The table lists distance to the site's neighbours, change in volume per atom and substitution energy for 14 point defects in crystals that contain phosphorus. All values were calculated with PBE in CP2K.

```
crystal    crystal structure                      defect  mean distance to neighbours (Å)  change in volume (%)  substitution energy (eV)
Al2SbP                   R3m  Sn-doped, cell of 28 atoms                           2.6153                -0.125                      1.15
In5As2P3                 R3m  Sb-doped, cell of 30 atoms                           2.8093                 1.460                      0.47
NaPN2                  I-42d  Sb-doped, cell of 32 atoms                           1.9905                 5.428                      4.56
CuP2                  P2_1/c  Ag-doped, cell of 24 atoms                           2.5421                 2.327                      0.53
Al3As2P                I-4m2  Sn-doped, cell of 30 atoms                           2.6744                 1.805                      1.95
Al2InP3               Cmc2_1  Cd-doped, cell of 36 atoms                           2.5907                -0.031                      1.16
Zr2Ge2PCl               P4mm  Sn-doped, cell of 24 atoms                           2.8371                 1.964                      0.94
Al2PN                   P3m1  Zn-doped, cell of 36 atoms                           2.2708                 0.054                      0.88
Lu4P2S3                P-6m2  Ge-doped, cell of 27 atoms                           3.1177                 1.466                      1.19
Ga3AsP2                 P3m1   S-doped, cell of 24 atoms                           2.5154                 1.638                      0.40
CoP3                    Im-3  Ir-doped, cell of 32 atoms                           2.3302                 1.952                     -0.43
Y2PCl3                P4/mmm  Te-doped, cell of 24 atoms                           3.0099                 3.155                     -1.06
AlGa2InP4              P-4m2   N-doped, cell of 32 atoms                           2.0677                -3.577                      0.67
GaP              zinc blende  Te-doped, cell of 32 atoms                           2.6881                 3.225                      1.38
```

In this table, the substitution energy does not clearly track the change in volume per atom. The substitution energy is highest for Sb-doped NaPN2 (4.56 eV) and lowest for Te-doped Y2PCl3 (-1.06 eV).

All defects here are neutral. The energies refer to exchange of atoms with the pure elements.